Results for crystals that contain rhodium: density of states at the Fermi level and formation energy

Below are 6 crystals that contain rhodium. Their density of states at the Fermi level and formation energy come from PBEsol calculations run in the unnamed code.

| crystal | structure | DOS at the Fermi level (states/eV per atom) | formation energy (eV/atom) |
|---|---|---|---|
| CoRh | WC type | 1.153 | 0.0683 |
| AlRh | WC type | 0.717 | −0.7812 |
| Mg2FeNi4RhC2 | I4/mmm | 0.598 | −0.1742 |
| Mg2CoNi4RhC2 | I4/mmm | 0.772 | −0.1820 |
| CoRh | Amm2 | 1.408 | 0.0790 |
| CuRh | WC type | 1.288 | 0.1137 |

The highest density of states at the Fermi level in the set belongs to CoRh (Amm2) at 1.408 states/eV per atom, the lowest to Mg2FeNi4RhC2 at 0.598 states/eV per atom. The density of states at the Fermi level and the formation energy tend to go together. A higher density of states at the Fermi level usually comes with a higher formation energy. This does not hold for AlRh against Mg2FeNi4RhC2. With 0.717 states/eV per atom its density of states at the Fermi level is higher than the 0.598 states/eV per atom of Mg2FeNi4RhC2, but its formation energy is lower: −0.7812 eV/atom compared with −0.1742 eV/atom.